### A table of work function, surface energy and density of states near the Fermi level for films that contain zirconium

Using PBE as implemented in CP2K 2026.2, we computed the work function, surface energy and density of states near the Fermi level of 9 films that contain zirconium, and the table shows them side by side.

| crystal | crystal structure | film | work function (eV) | surface energy (J/m²) | DOS within 0.2 eV of the Fermi level (states/eV per atom) |
|---|---|---|---|---|---|
| ZrTa5C6(100) | C2/m | 14.4 Å | 4.2 | 3.58 | 0.380 |
| ZrHfCN(100) | Pmn2_1 | 8.1 Å | 3.4 | 2.74 | 0.456 |
| ZrSi2(001) | Cmcm | 5.5 Å | 4.5 | 1.66 | 0.505 |
| ZrNbN2(11-20) | P-6m2 | 9.2 Å | 3.7 | 2.33 | 0.559 |
| ZrWTe8(100) | P422 | 13.2 Å | 4.8 | 0.14 | 0.567 |
| SrZrAl2Ge2(010) | Imm2 | 6.4 Å | 3.8 | 0.82 | 0.703 |
| ZrH(101) | P4_2/mmc | 10.9 Å | 4.0 | 1.53 | 0.747 |
| ZrBrCl(100) | P4/nmm | 9.3 Å | 3.9 | -0.30 | 0.897 |
| ZrTi2(10-10) | P6/mmm | 12.1 Å | 3.4 | 2.01 | 1.498 |

As a rule, though not without exceptions, the surface energy is lower where the density of states near the Fermi level is higher. One pair that goes against it is ZrTi2(10-10) and ZrWTe8(100). Although ZrTi2(10-10) has the higher density of states near the Fermi level, 1.498 states/eV per atom compared with 0.567 states/eV per atom, its surface energy of 2.01 J/m² is higher than the 0.14 J/m² of ZrWTe8(100).